For 19 crystals of space group P3m1 that contain selenium, the band gaps were computed with LDA, using FLEUR. The results are given in the table. The crystal structures had been relaxed with r2SCAN before these calculations. The mean atomic mass is included for reference. It is fixed by the formula, not computed.

```
crystal       band gap (eV)  mean atomic mass (u)
Hg4TeSe3               0.00                   146
Pb3TeSeS               0.43                   143
Hg4Se3S                0.00                   134
PtTeSe                 0.00                   134
PdTeSe                 0.00                   104
Cd3TeSe2               0.00                   104
Cd4TeSe3               0.00                   102
ZnCd2HgSe4             0.00                   101
Cd4Se3S                0.38                    90
NiTeSe                 0.00                    88
Zn2CdHgSe2S2           0.39                    83
Ge3TeSeS               0.42                    76
AlAgSe2                0.69                    73
ZnCdSeS                0.91                    72
Mg2Cd4Se3S3            0.80                    69
Zn2CdSeS2              0.96                    64
Zn2SeS                 1.29                    60
MgZn2SeS2              1.49                    50
Zn2BeSeS2              1.78                    47
```

Crystals with a larger band gap mostly have a lower mean atomic mass, though this is a tendency and not a strict rule. The trend does not hold for Pb3TeSeS and NiTeSe. The band gap is 0.43 eV for Pb3TeSeS and 0.00 eV for NiTeSe, while the mean atomic mass is 143 u and 88 u respectively, so the mean atomic mass of Pb3TeSeS is higher. Averaged over the 7 crystals that contain zinc, the band gap is 0.97 eV. For the remaining crystals the mean is 0.23 eV.

Band gaps calculated with LDA are usually smaller than measured ones.